## Work function and density of states near the Fermi level for a set of films with (0001) faces

This file holds work function and density of states near the Fermi level for 15 films with (0001) faces. The values come from r2SCAN calculations run in VASP. Structure relaxation was done with PBE prior to the calculations listed here.

```
crystal       crystal structure                    film  work function (eV)  DOS within 0.2 eV of the Fermi level (states/eV per atom)
Lu(0001)                    hcp                   5.5 Å               3.394                                                       2.44
Ti(0001)                    hcp                   4.6 Å               4.337                                                       2.02
Pd2Rh(0001)           CdI2 type                  20.2 Å               5.062                                                       1.93
Zr(0001)                    hcp                  10.3 Å               4.261                                                       1.45
RhRu(0001)                    –  9 Å, Rh at the surface               5.099                                                       1.20
PdRu(0001)                    –  9 Å, Pd at the surface               5.063                                                       1.05
RuMo(0001)                    –  9 Å, Mo at the surface               5.037                                                       0.86
TaGe2(0001)              P6_222                   9.1 Å               4.422                                                       0.75
Ru3Re(0001)            P6_3/mmc                   6.5 Å               4.917                                                       0.70
WPb2(0001)               P6_222                  12.7 Å               4.172                                                       0.67
Ag(0001)                    hcp                   9.6 Å               4.411                                                       0.29
Al3Ni2(0001)              P-3m1                  19.6 Å               4.334                                                       0.24
Al3Pd2(0001)              P-3m1                  15.7 Å               4.422                                                       0.22
HfPd3(0001)            P6_3/mmc                  20.9 Å               4.829                                                       0.14
GeSn(0001)                 R-3m        21.5 Å, H-capped               4.614                                                       0.02
```

The work function does not follow the density of states near the Fermi level in any clear way in these data. The density of states near the Fermi level is highest for Lu(0001) and lowest for GeSn(0001). The values are 2.44 states/eV per atom and 0.02 states/eV per atom.